# Calculated electron affinity, band gap and ionisation energy of films that contain tellurium

This section records the electron affinity, band gap and ionisation energy calculated for 11 films that contain tellurium. All values came from AM05 calculations carried out in SIESTA. The crystal structures had been relaxed with PBEsol before these calculations were made.

```
crystal             crystal structure    film  electron affinity (eV)  band gap (eV)  ionisation energy (eV)
SnPb2TeSe2(010)                  Imm2   9.3 Å                   3.721           0.50                    4.22
Pb3Te2Se(110)                  I4/mmm   6.3 Å                   3.344           1.04                    4.39
GeSn4Te4Se(11-20)                 R3m   4.3 Å                   3.676           0.77                    4.45
Ge3TeSeS(11-20)                  P3m1   9.9 Å                   4.035           0.62                    4.65
YInTeSe(11-20)                    R3m   4.2 Å                   3.024           1.76                    4.79
CdHg2Te3(010)                    Imm2  13.8 Å                   4.080           0.85                    4.93
Cd2Hg2Te3Se(11-20)               P3m1  11.3 Å                   4.121           1.08                    5.20
Cd3Te2Se(100)                   I-4m2   9.0 Å                   3.711           1.53                    5.24
GaCuTeS(11-20)                    R3m   4.0 Å                   3.435           1.81                    5.24
ScZn2Te3H(11-20)                P-6m2   3.9 Å                   4.627           0.81                    5.44
Zn5Te2Se2S(11-20)                 R3m   4.1 Å                   2.499           3.06                    5.55
```

No crystal in the table exceeded Zn5Te2Se2S(11-20) in ionisation energy (5.55 eV), and none fell below SnPb2TeSe2(010) (4.22 eV). The ionisation energy and the band gap generally rose together: a higher ionisation energy mostly went with a larger band gap.

This tendency did not hold for ScZn2Te3H(11-20) and YInTeSe(11-20). Although ScZn2Te3H(11-20) had the higher ionisation energy (5.44 eV against 4.79 eV), its band gap of 0.81 eV was smaller than the 1.76 eV of YInTeSe(11-20). The 8 crystals that contain selenium had a mean ionisation energy of 4.81 eV, compared with 5.20 eV for the others.